## Computed effective electron mass and volume per atom of selected crystals of space group Pmm2 that contain oxygen

For 18 crystals of space group Pmm2 that contain oxygen, the effective electron mass and volume per atom were calculated in Quantum ESPRESSO 7.5 with PBEsol. The results are tabulated here.

```
crystal     electron mass (mₑ)  volume per atom (Å³)
BaSrHfTiO6                 0.6                 13.27
Ba3ZrTi2O9                 0.7                 13.48
KLaTi2O6                   0.6                 11.78
ZrHfTi2O8                  0.7                 10.33
BaCaHf2O6                  0.7                 14.05
Ca2LaNbO6                  0.6                 16.94
CaHf2PbO6                  0.7                 13.95
RbLiTa2O6                  0.5                 12.73
ZrHfGe2O8                  0.3                 10.48
BaSrZrTiO6                 0.6                 13.41
ZrTiSn2O6                  0.3                 13.49
CaZnSO                     0.3                 16.80
Ti2SnPb3O9                 0.6                 12.96
Ba2ScNbO6                  0.8                 13.90
NaLiMn2O4                  1.6                  9.94
BaSrTiSnO6                 0.6                 13.06
Sr2ZrHfO6                  0.6                 14.02
LiHf2AlO6                  0.5                 12.62
```

No clear relation between the effective electron mass and the volume per atom is seen in this table. Of all entries, Ca2LaNbO6 shows the largest volume per atom (16.94 Å³) and NaLiMn2O4 the smallest volume per atom (9.94 Å³).